Data brief on crystals of space group Pbam that contain palladium: lattice parameter c, density and lattice parameter b

This brief covers 6 crystals of space group Pbam that contain palladium. The lattice parameter c, density and lattice parameter b in the table come from my PET-OMat-S calculations in UPET 0.3.1.

```
crystal,c (Å),density (g/cm³),b (Å)
Nb2Pd3S8,3.49,4.51,14.947
Nb2Pd3Se8,3.63,5.94,15.626
Al3Pd5,4.08,8.69,10.568
Nb2Pd3Te8,3.81,6.81,16.497
Mg3Pd5,4.27,7.93,10.765
Ga3Pd5,4.06,10.22,10.710
```

I find the largest lattice parameter b for Nb2Pd3Te8 (16.497 Å) and the smallest for Al3Pd5 (10.568 Å). The density and the lattice parameter b tend to move in opposite directions in this table.

Nb2Pd3Te8 and Nb2Pd3S8 do not fit the tendency. With 6.81 g/cm³ against 4.51 g/cm³, Nb2Pd3Te8 has the higher density, while its lattice parameter b of 16.497 Å is larger than the 14.947 Å of Nb2Pd3S8. The 3 crystals that contain niobium have a mean lattice parameter b of 15.690 Å. The others average 10.681 Å.